### Mean nearest-neighbour distance, surface energy and work function of films with (010) faces

Calculations with PBE in the unnamed code gave mean nearest-neighbour distance, surface energy and work function for 19 films with (010) faces. The results are listed below.

| crystal | crystal structure | film | mean nearest-neighbour distance (Å) | surface energy (J/m²) | work function (eV) |
|---|---|---|---|---|---|
| NbSn2(010) | Fddd | 7.4 Å | 2.839 | 1.14 | 4.07 |
| Al3Ga2(010) | C2/m | 5.9 Å | 2.821 | 0.69 | 4.24 |
| CuSn4(010) | Ccce | 18.1 Å | 2.778 | 0.36 | 4.00 |
| CrSb2(010) | Pnnm | 10.3 Å | 2.735 | 0.78 | 4.66 |
| NiAuSn8(010) | C222 | 11.6 Å | 2.728 | 0.31 | 4.06 |
| HfNbAl6(010) | C2/m | 5.8 Å | 2.716 | 1.88 | 4.30 |
| CaZrSi2(010) | Amm2 | 6.1 Å | 2.643 | 1.49 | 3.70 |
| TiSi(010) | Cmmm | 10.5 Å | 2.642 | 1.18 | 3.64 |
| TiNbGe4(010) | Amm2 | 9.3 Å | 2.615 | 1.28 | 4.36 |
| MnZnPd4(010) | P2_1/m | 8.3 Å | 2.590 | 1.39 | 4.56 |
| HfTiSi4(010) | Amm2 | 5.4 Å | 2.519 | 2.01 | 4.48 |
| Al2NiCu(010) | Cm | 4.4 Å | 2.465 | 1.71 | 4.40 |
| Fe3Co(010) | Cmmm | 8.1 Å | 2.427 | 2.38 | 4.83 |
| Fe5Co(010) | Cmmm | 4.0 Å | 2.406 | 2.37 | 4.78 |
| NiPtSi2(010) | Pmc2_1 | 17.6 Å | 2.337 | 1.97 | 4.69 |
| Zr3TiN2(010) | Amm2 | 3.8 Å | 2.150 | 2.11 | 3.52 |
| Hf2TiWC4(010) | C2/m | 4.8 Å | 2.138 | 3.30 | 3.81 |
| Nb2CN(010) | C2/m | 7.9 Å | 2.115 | 2.58 | 3.65 |
| Ta3CN2(010) | Amm2 | 4.6 Å | 2.026 | 3.14 | 4.30 |

Where the surface energy is higher, the mean nearest-neighbour distance is mostly smaller. Compare NbSn2(010) and NiAuSn8(010). For NbSn2(010), the surface energy is 1.14 J/m², for NiAuSn8(010) it is 0.31 J/m². So the surface energy of NbSn2(010) is higher. But the mean nearest-neighbour distance of NbSn2(010), 2.839 Å, is larger than that of NiAuSn8(010), 2.728 Å. The surface energy is highest for Hf2TiWC4(010) (3.30 J/m²) and lowest for NiAuSn8(010) (0.31 J/m²).